For 13 crystals of space group Cm, we calculated the formation energy, density and volume per atom with PBE+D3(BJ) as implemented in Quantum ESPRESSO 7.5. The mean atomic mass in the table is not a result of the calculations. It follows directly from the chemical formula.

```
crystal      formation energy (eV/atom)  density (g/cm³)  mean atomic mass (u)  volume per atom (Å³)
ZnCdBr2Cl2                      -1.1265              4.5                 68.08                  25.3
GaAuSeS                         -0.1161              7.3                 94.43                  21.3
AlCuBr2Cl2                      -1.0399              3.8                 53.54                  23.2
AlAuBr2Cl2                      -0.9168              4.8                 75.78                  25.9
InSb3Te3Se3                     -0.2157              6.4                109.98                  28.5
AlAgBr2Cl2                      -1.0991              4.1                 60.93                  24.6
AlInSe2                         -0.5254              5.2                 74.94                  23.8
Sb4Te5Se                        -0.1026              6.6                120.40                  30.1
Ga4N3Cl3                        -0.5982              3.7                 42.73                  19.2
CdSn5O6                         -1.2319              6.4                 66.83                  17.4
BiSbSe3                         -0.2825              7.1                113.53                  26.7
AlGa2In3Se6                     -0.4867              5.7                 82.06                  24.1
AlB2PN2                         -0.5079              2.4                 17.93                  12.6
```

The volume per atom is largest for Sb4Te5Se and smallest for AlB2PN2. The mean atomic mass mostly increases with the volume per atom, so a larger volume per atom usually means a higher mean atomic mass. The tendency does not hold for ZnCdBr2Cl2 and GaAuSeS. Although ZnCdBr2Cl2 has a larger volume per atom, 25.3 Å³ compared with 21.3 Å³, its mean atomic mass of 68.08 u is lower than the 94.43 u of GaAuSeS. For the 3 crystals that contain antimony, the mean volume per atom is 28.4 Å³. The remaining crystals average 21.7 Å³.